Computed maximum shift of a host atom, defect formation energy and outward shift of the neighbours for point defects in crystals that contain gallium

The table below gives maximum shift of a host atom, defect formation energy and outward shift of the neighbours for 10 point defects in crystals that contain gallium. All values were obtained from PBE+D3(BJ) calculations carried out in VASP 6.6.1.

| crystal | crystal structure | defect | max. shift of a host atom (Å) | defect formation energy (eV) | mean outward shift of neighbours (Å) |
|---|---|---|---|---|---|
| NbGaSe2S2 | Pm | S vacancy (2-fold site), cell of 23 atoms | 0.69 | 1.3 | 0.57 |
| GaIn3Se4 | P3m1 | In-on-Ga antisite, cell of 32 atoms | 0.17 | 0.0 | 0.13 |
| Ga4TeSeS2 | P3m1 | Se vacancy, cell of 31 atoms | 0.20 | 2.9 | -0.19 |
| Ga3InSe3S | P3m1 | In-on-S antisite, cell of 32 atoms | 0.10 | 3.0 | 0.04 |
| Ga4Te3S | P3m1 | S-on-Te antisite (site 3 of 3), −2% biaxial strain in the (0001) plane, cell of 32 atoms | 0.09 | -0.9 | -0.09 |
| Ga6In2Se5S3 | P3m1 | In-on-S antisite (site 2 of 3), cell of 48 atoms | 0.30 | 3.1 | 0.25 |
| GaInS2 | R3m | In vacancy, cell of 27 atoms | 1.50 | 2.6 | 0.21 |
| GaIn3Te2Se2 | P3m1 | Se-on-Te antisite (next to 3 In), cell of 32 atoms | 0.06 | -0.5 | -0.06 |
| GaBPN | P-6m2 | P-on-B antisite, cell of 36 atoms | 0.34 | 1.0 | 0.04 |
| GaIn3TeSe3 | P3m1 | In-on-Ga antisite, cell of 32 atoms | 0.21 | 0.2 | 0.12 |

As a rule, though not without exceptions, the crystals with the larger maximum shifts of a host atom also show the larger outward shifts of the neighbours. Compared with the In-on-Ga antisite in GaIn3Se4, the P-on-B antisite in GaBPN has a larger maximum shift of a host atom (0.34 Å versus 0.17 Å) but an outward shift of the neighbours that is smaller (0.04 Å versus 0.13 Å), contrary to the general tendency. Averaged over the 4 crystals that contain tellurium, the outward shift of the neighbours is -0.06 Å. For the remaining crystals, the average is 0.21 Å. The outward shift of the neighbours ranges from -0.19 Å for the Se vacancy in Ga4TeSeS2 to 0.57 Å for the S vacancy in NbGaSe2S2.

The energies of the defects, which are neutral, are calculated for exchange of atoms with the pure elements.